# Values of band gap and mean nearest-neighbour distance in crystals that contain bismuth

All values in the table were calculated with rMS-RPBEl using VASP. They cover the band gap and mean nearest-neighbour distance of 11 crystals that contain bismuth.

```json
[
  {"crystal": "Ga3InBBi5", "structure": "R3m", "band gap (eV)": 0.00, "mean nearest-neighbour distance (Å)": 2.68},
  {"crystal": "Ga2BiAs", "structure": "P-4m2", "band gap (eV)": 0.00, "mean nearest-neighbour distance (Å)": 2.59},
  {"crystal": "Ba2BiSbO6", "structure": "R-3", "band gap (eV)": 1.82, "mean nearest-neighbour distance (Å)": 2.21},
  {"crystal": "YBi", "structure": "CsCl type", "band gap (eV)": 0.00, "mean nearest-neighbour distance (Å)": 3.37},
  {"crystal": "Bi2TeO2", "structure": "I4/mmm", "band gap (eV)": 0.00, "mean nearest-neighbour distance (Å)": 2.57},
  {"crystal": "Bi4TeSeO4", "structure": "Cmmm", "band gap (eV)": 0.16, "mean nearest-neighbour distance (Å)": 2.55},
  {"crystal": "MgBi2O6", "structure": "C2/m", "band gap (eV)": 0.26, "mean nearest-neighbour distance (Å)": 2.06},
  {"crystal": "Ba2BiPO6", "structure": "Fm-3m", "band gap (eV)": 2.60, "mean nearest-neighbour distance (Å)": 2.05},
  {"crystal": "BaBiO3", "structure": "R-3", "band gap (eV)": 0.00, "mean nearest-neighbour distance (Å)": 2.29},
  {"crystal": "Bi2SeO2", "structure": "I4/mmm", "band gap (eV)": 0.52, "mean nearest-neighbour distance (Å)": 2.53},
  {"crystal": "Sn3Bi", "structure": "I-42d", "band gap (eV)": 0.00, "mean nearest-neighbour distance (Å)": 3.07}
]
```

- The mean nearest-neighbour distance ranges from 2.05 Å for Ba2BiPO6 to 3.37 Å for YBi.
- A larger band gap mostly goes with a smaller mean nearest-neighbour distance.
- Bi4TeSeO4 and BaBiO3 do not follow this: Bi4TeSeO4 has the larger band gap (0.16 eV against 0.00 eV), but its mean nearest-neighbour distance is larger (2.55 Å against 2.29 Å).